Crystals of space group C2: band gaps

Given: the band gaps of 14 crystals of space group C2, as calculated with HSE06@PBE in GPAW 26.7.0. Structures: relaxed with r2SCAN before the calculations reported here. The mean atomic mass is not a calculated result. It follows from the formula.

| crystal | band gap (eV) | mean atomic mass (u) |
|---|---|---|
| Mg2Cd3HgTe6 | 1.57 | 113 |
| Mg2Cd2HgSe5 | 1.81 | 87 |
| ZrSi2GeO8 | 6.50 | 29 |
| Ga3AsP2O12 | 5.92 | 30 |
| Si8GeSn3 | 0.83 | 54 |
| AlAgTeS | 1.95 | 74 |
| Si8Ge3Sn | 0.96 | 47 |
| Zr4Se7S | 2.64 | 79 |
| Mg3Zn3Al4N8 | 3.19 | 27 |
| MgZn5Al4N8 | 2.62 | 32 |
| Ta3NbN4 | 0.91 | 86 |
| SiGe3O8 | 5.77 | 31 |
| Sn2TeS3 | 2.28 | 77 |
| ZnGe2SnO7 | 4.08 | 40 |

The band gap ranges from 0.83 eV for Si8GeSn3 to 6.50 eV for ZrSi2GeO8. Crystals with a larger band gap mostly have a lower mean atomic mass.

Mg2Cd2HgSe5 breaks this tendency: its band gap is larger than that of Si8GeSn3 (1.81 eV against 0.83 eV), yet its mean atomic mass is higher (87 u against 54 u). Compare Zr4Se7S with Si8Ge3Sn as well. The band gap of Zr4Se7S is larger (2.64 eV versus 0.96 eV), while its mean atomic mass is higher (79 u versus 47 u), which is another exception.